### Computed density, maximum zone-centre phonon frequency without LO shift and minimum optical phonon frequency for a set of crystals that contain oxygen

For 6 crystals that contain oxygen, the density, maximum zone-centre phonon frequency without LO shift and minimum optical phonon frequency were calculated with MACE-MPA-0+D3(BJ) in MACE and are given in the table. Mean atomic mass comes from the formula alone, not from the calculations.

| crystal | structure | density (g/cm³) | max. phonon at Γ, no LO shift (cm⁻¹) | min. optical phonon at Γ (cm⁻¹) | mean atomic mass (u) |
|---|---|---|---|---|---|
| BiClO | P4/nmm | 7.759 | 474.33 | 68.4 | 86.8 |
| La2LuYO6 | P3m1 | 7.238 | 578.43 | 55.7 | 63.8 |
| Sr2CaHf2O7 | I4mm | 6.581 | 766.78 | −112.6 | 57.0 |
| In2IBrO2 | P4mm | 6.265 | 522.38 | −43.9 | 78.1 |
| Sr3Nb2CdO9 | P-3m1 | 5.462 | 833.92 | −169.4 | 47.0 |
| Zn5Ge3O8 | Pm | 5.087 | 628.23 | 30.2 | 42.0 |

Maximum zone-centre phonon frequency without LO shift and minimum optical phonon frequency tend to move in opposite directions in this table. La2LuYO6 and In2IBrO2 do not fit. The maximum zone-centre phonon frequency without LO shift is higher for La2LuYO6 (578.43 cm⁻¹ against 522.38 cm⁻¹), while the minimum optical phonon frequency of La2LuYO6 is higher (55.7 cm⁻¹ against −43.9 cm⁻¹). The highest minimum optical phonon frequency in the table belongs to BiClO (68.4 cm⁻¹), the lowest to Sr3Nb2CdO9 (−169.4 cm⁻¹). A negative value in the phonon column marks an imaginary frequency. The structure in this form is therefore not stable. These results say nothing about whether all the crystals can be made, and some are purely hypothetical.